Here is what I got for 9 crystals of space group P-6m2 that contain oxygen. The table lists their maximum zone-centre phonon frequency without LO shift, minimum optical phonon frequency and mean nearest-neighbour distance, all calculated with PBE in the unnamed plane-wave code.

```
crystal	max. phonon at Γ, no LO shift (cm⁻¹)	min. optical phonon at Γ (cm⁻¹)	mean nearest-neighbour distance (Å)
KCdCO3F	1414.49	-233.70	1.7800
CaZnO2	497.64	-147.03	2.1883
GaInAg2O4	624.57	18.43	2.1018
Sc2InCuO4	682.61	40.44	2.0391
ScAlBi2O6	769.74	44.65	2.0636
Al2InCuO4	758.39	57.59	1.9601
ZnIn2SiO6	952.90	64.63	1.9177
ZnCuO2	418.86	139.91	2.0185
Sc2CO	522.81	238.35	2.1977
```

I get the largest mean nearest-neighbour distance for Sc2CO, 2.1977 Å, and the smallest mean nearest-neighbour distance for KCdCO3F, 1.7800 Å. Crystals with a larger mean nearest-neighbour distance mostly have a lower maximum zone-centre phonon frequency without LO shift, though not in every case. One case that doesn't fit is GaInAg2O4 compared with ZnCuO2. The mean nearest-neighbour distance of GaInAg2O4 is 2.1018 Å and that of ZnCuO2 is 2.0185 Å, but the maximum zone-centre phonon frequency without LO shift of GaInAg2O4 (624.57 cm⁻¹) is higher than the 418.86 cm⁻¹ of ZnCuO2. I should point out the negative entries in the table. They are imaginary phonon frequencies, and they show that the structure is not stable in this form.